### Table: mean nearest-neighbour distance and density of crystals that contain titanium

This table covers 10 crystals that contain titanium. It shows mean nearest-neighbour distance and density. These were computed with SevenNet-0, using SevenNet 0.13.0. Unlike the other columns, the mean atomic mass is not computed. The formula gives it.

\begin{tabular}{lrrr}
\hline
crystal & mean nearest-neighbour distance (Å) & density (g/cm³) & mean atomic mass (u) \\
\hline
TiHg4GeSe8 (C2) & 2.50 & 6.4 & 111.0 \\
TiNbRu2 (P4/mmm) & 2.69 & 9.2 & 85.7 \\
Ti2GaFe3 (P6\_3/mmc) & 2.51 & 7.0 & 55.5 \\
TiCr2 (P6\_3/mmc) & 2.53 & 6.3 & 50.6 \\
ZrTiSn2O6 (P4/mmm) & 2.16 & 5.8 & 47.3 \\
TiAl2BiO6 (R3) & 1.97 & 6.3 & 40.7 \\
Ca2TiRuO6 (I4/m) & 2.06 & 4.6 & 32.5 \\
TiGeO4 (P-4m2) & 1.86 & 4.9 & 30.7 \\
Ti2CN (P4/mmm) & 2.14 & 5.1 & 30.4 \\
TiF2 (fluorite) & 2.25 & 4.1 & 28.6 \\
\hline
\end{tabular}

- TiNbRu2 has the highest density, at 9.2 g/cm³. TiF2 has the lowest, at 4.1 g/cm³.
- Crystals with a higher mean atomic mass mostly have a higher density as well.
- Ca2TiRuO6 and Ti2CN are one exception. The mean atomic mass of Ca2TiRuO6 is higher (32.5 u against 30.4 u). But its density is lower (4.6 g/cm³ against 5.1 g/cm³).
- Ca2TiRuO6 has the heavier atoms, yet it is the less dense of the two. Its atoms simply need more room, with 11.655 Å³ each against 9.854 Å³ in Ti2CN. Since density is mean atomic mass over volume per atom, nothing else is needed to explain it.